**Work function, mean nearest-neighbour distance and surface energy of films with (11-20) faces**

The table below lists work function, mean nearest-neighbour distance and surface energy for 8 films with (11-20) faces. All values were calculated with PBEsol in VASP 6.6.1.

```
crystal,crystal structure,film,work function (eV),mean nearest-neighbour distance (Å),surface energy (J/m²)
Sb(11-20),R-3m,17.3 Å,4.381,2.8563,0.5
FeCo(11-20),WC type,6.1 Å,4.111,2.3245,2.7
MgAl2AgAu2(11-20),P-3m1,9.0 Å,4.576,2.6827,1.0
Al2CoCu3(11-20),R-3m,5.8 Å,4.503,2.3270,1.4
ZrHfSe4(11-20),R-3m,7.4 Å,4.846,2.6225,0.4
ZrVWC2(11-20),R3m,9.3 Å,3.551,2.0566,3.1
CuAuSnBi(11-20),P3m1,8.7 Å,4.483,2.6576,0.7
V2CO(11-20),R-3m,7.3 Å,4.018,1.9652,2.6
```

Crystals with a higher surface energy mostly have a smaller work function. It is a tendency, not a strict rule. MgAl2AgAu2(11-20) is one case that doesn't fit. Its surface energy of 1.0 J/m² is higher than the 0.5 J/m² of Sb(11-20). Its work function of 4.576 eV is larger than the 4.381 eV of Sb(11-20). For work function, ZrHfSe4(11-20) is at the top with 4.846 eV. ZrVWC2(11-20) is at the bottom with 3.551 eV.